### Crystals that contain gallium: mean nearest-neighbour distance and formation energy

For 10 crystals that contain gallium we computed the mean nearest-neighbour distance and formation energy with LDA in the unnamed plane-wave code, and the results are collected in the table. The mean atomic mass is not a calculated property here. It is taken straight from the composition given by the formula.

| crystal | mean atomic mass (u) | mean nearest-neighbour distance (Å) | formation energy (eV/atom) |
|---|---|---|---|
| NaGaO2 (P3m1) | 31.18 | 1.8760 | −1.809 |
| Sc6GaInN8 (Immm) | 35.40 | 2.1867 | −1.710 |
| Ga2AsP (P3m1) | 61.34 | 2.3608 | −0.357 |
| GaAlAs2 (Cm) | 61.64 | 2.4270 | −0.386 |
| ZnGa2As2 (Cmmm) | 70.93 | 2.5951 | 0.107 |
| Ga4B2Sb5P (P1) | 78.36 | 2.2804 | 0.070 |
| Ga2In2Sb3F3 (R3) | 79.14 | 2.3763 | −0.913 |
| Al3Ga4InSb8 (R3m) | 90.55 | 2.6353 | −0.118 |
| Ga5Sb4As (P4/mmm) | 91.06 | 2.9417 | 0.138 |
| AlGa4In3Sb8 (R3m) | 101.53 | 2.6551 | −0.082 |

Crystals with a larger mean nearest-neighbour distance tend to have a higher formation energy as well, though this is not a strict rule. An example that breaks the trend is GaAlAs2, which has a larger mean nearest-neighbour distance than Ga4B2Sb5P (2.4270 Å and 2.2804 Å) but a formation energy that is lower (−0.386 eV/atom and 0.070 eV/atom). Averaged over the 5 crystals that contain antimony, the formation energy is −0.181 eV/atom. For the remaining crystals the average is −0.831 eV/atom. In the formation energy column the two ends are Ga5Sb4As and NaGaO2: Ga5Sb4As has the highest formation energy with 0.138 eV/atom, and NaGaO2 the lowest formation energy with −1.809 eV/atom.